### Table of change in volume per atom, distance to the site's neighbours and density of states near the Fermi level for point defects in crystals that contain hafnium

The change in volume per atom, distance to the site's neighbours and density of states near the Fermi level in this table rest on calculations with rVV10 in the unnamed plane-wave code and cover 8 point defects in crystals that contain hafnium.

```
crystal        crystal structure                      defect  change in volume (%)  mean distance to neighbours (Å)  DOS within 0.4 eV of the Fermi level (states/eV per atom)
Hf2TaSnS8                   P3m1  Sb-doped, cell of 48 atoms                   0.7                           2.6313                                                        0.2
Hf3Te2S4                    P3m1  Zr-doped, cell of 36 atoms                   0.1                           2.6139                                                        0.2
Zr2HfTe2Se2S2                 C2  Ta-doped, cell of 27 atoms                  -1.7                           2.6691                                                        0.3
HfTe2                  CdI2 type   I-doped, cell of 27 atoms                   0.6                           3.0407                                                        0.3
HfPtTe2Se2                  P3m1  Sb-doped, cell of 24 atoms                  -1.0                           2.6856                                                        0.3
Hf2TiTaSe8                  C2/m  Sb-doped, cell of 36 atoms                   0.8                           2.8592                                                        0.4
Hf3WSe8                     Pmm2  Bi-doped, cell of 24 atoms                   1.1                           3.2341                                                        0.5
Hf3Te2                    I4/mmm                     3.7% Ti                  -0.6                           3.0790                                                        0.6
```

A larger distance to the site's neighbours generally goes along with a higher density of states near the Fermi level in this table, although the trend is not strict. I-doped HfTe2 runs against this trend. Its distance to the site's neighbours is larger than that of Sb-doped Hf2TiTaSe8 (3.0407 Å against 2.8592 Å), yet its density of states near the Fermi level is lower (0.3 states/eV per atom against 0.4 states/eV per atom). Averaged over the 3 crystals that contain sulfur, the distance to the site's neighbours is 2.6381 Å. The remaining crystals average 2.9797 Å. The table places Bi-doped Hf3WSe8 at the top in distance to the site's neighbours with 3.2341 Å and Zr-doped Hf3Te2S4 at the bottom with 2.6139 Å.